Density of states near the Fermi level and bulk modulus of crystals with the rock-salt structure

The values in the following table, the density of states near the Fermi level and bulk modulus of 6 crystals with the rock-salt structure, were obtained from PBE+D3(BJ) calculations in GPAW.

| crystal | DOS within 0.2 eV of the Fermi level (states/eV per atom) | bulk modulus (GPa) |
|---|---|---|
| InP | 0.52 | 83.71 |
| ZnSe | 0.27 | 81.51 |
| GaS | 0.42 | 78.55 |
| GaSe | 0.41 | 69.03 |
| InS | 0.49 | 64.49 |
| InSe | 0.49 | 56.93 |

In this table, the bulk modulus and the density of states near the Fermi level show no clear relation to each other. Of the crystals in the table, InP has the highest density of states near the Fermi level, at 0.52 states/eV per atom, while ZnSe has the lowest, at 0.27 states/eV per atom.